**Calculated density of states near the Fermi level and defect formation energy for point defects in crystals that contain silicon**

This table holds calculated values of density of states near the Fermi level and defect formation energy for 10 point defects in crystals that contain silicon. The calculations used PBE and were run in VASP.

<table>
<tr><th>crystal</th><th>crystal structure</th><th>defect</th><th>DOS within 0.4 eV of the Fermi level (states/eV per atom)</th><th>defect formation energy (eV)</th></tr>
<tr><td>Si3Ge5C4</td><td>Pm</td><td>C vacancy (site 4 of 4), cell of 23 atoms</td><td>0.13</td><td>-0.8</td></tr>
<tr><td>PdSi</td><td>Pnma</td><td>Si vacancy, cell of 31 atoms</td><td>0.27</td><td>-0.3</td></tr>
<tr><td>TiNiSi4</td><td>R-3m</td><td>Ti-on-Si antisite (10-fold site), cell of 24 atoms</td><td>0.39</td><td>-0.2</td></tr>
<tr><td>PdRuSi4</td><td>R-3m</td><td>H interstitial, cell of 25 atoms</td><td>0.29</td><td>0.3</td></tr>
<tr><td>NbW2Si6</td><td>C2/m</td><td>O interstitial, cell of 28 atoms</td><td>0.25</td><td>0.4</td></tr>
<tr><td>Ti4Si3Ge</td><td>Fmmm</td><td>Ti vacancy (site 1 of 2), cell of 31 atoms</td><td>0.68</td><td>1.6</td></tr>
<tr><td>Si4GeC3</td><td>P-43m</td><td>Si interstitial, cell of 65 atoms</td><td>0.08</td><td>2.4</td></tr>
<tr><td>TiSi2</td><td>Fddd</td><td>Si-on-Ti antisite, −3% biaxial strain in the (010) plane, cell of 36 atoms</td><td>0.38</td><td>2.7</td></tr>
<tr><td>CoNiSi4</td><td>R-3m</td><td>Ni vacancy, cell of 23 atoms</td><td>0.28</td><td>2.7</td></tr>
<tr><td>SnGeSiC</td><td>R3m</td><td>Sn vacancy, cell of 27 atoms</td><td>0.25</td><td>3.4</td></tr>
</table>

The Ti vacancy in Ti4Si3Ge reaches the highest density of states near the Fermi level in the table (0.68 states/eV per atom), while the Si interstitial in Si4GeC3 has the lowest (0.08 states/eV per atom). The defect formation energy and the density of states near the Fermi level show no clear relation in this table. The mean density of states near the Fermi level is 0.48 states/eV per atom for the 3 crystals that contain titanium and 0.22 states/eV per atom for the remaining ones. Each defect is neutral, and its energy assumes atoms are exchanged with the pure elements.